# Volume per atom, effective hole mass and effective electron mass across crystals that contain gallium

The table lists the volume per atom, effective hole mass and effective electron mass of 11 crystals that contain gallium, calculated with LDA in CP2K 2026.2. Volumes calculated with LDA tend to be slightly smaller than measured ones, which makes the densities slightly too high. Some of these crystals exist only on paper, and calculations like these cannot tell which ones can be made.

```
crystal      structure  volume per atom (Å³)  hole mass (mₑ)  electron mass (mₑ)
Al2GaBN4          Pmm2                  9.20             0.7                0.40
AlGaIn2AsP3       Amm2                 22.85             0.2                0.09
AlGa6Sb7          Imm2                 27.87             0.1                0.02
GaAlSb2           P3m1                 28.08             0.1                0.08
Ga3B2P5            R3m                 16.25             0.2                0.34
GaB5P3N3          Amm2                 12.56             0.1                0.14
Ga2In2AsP3        Amm2                 22.83             0.1                0.05
Al2GaAs3          P3m1                 22.29             0.2                0.08
Ga4InN5           Imm2                 11.95             0.3                0.13
Ga4AsP3            R3m                 20.31             0.2                0.16
Ga3As2P          I-4m2                 21.34             0.1                0.05
```

In this set, the volume per atom is largest for GaAlSb2 (28.08 Å³) and smallest for Al2GaBN4 (9.20 Å³). Broadly, a larger effective electron mass goes with a smaller volume per atom in this set.

Compare AlGaIn2AsP3 and Ga3As2P: AlGaIn2AsP3 has the larger effective electron mass, 0.09 mₑ against 0.05 mₑ, yet its volume per atom of 22.85 Å³ is larger than the 21.34 Å³ found for Ga3As2P. Here too the tendency fails, for GaAlSb2 and Ga2In2AsP3. GaAlSb2 has the larger effective electron mass (0.08 mₑ against 0.05 mₑ), and still its volume per atom is larger (28.08 Å³ against 22.83 Å³ for Ga2In2AsP3). Averaged over the 3 entries that contain nitrogen, the volume per atom is 11.24 Å³. For the rest it is 22.73 Å³.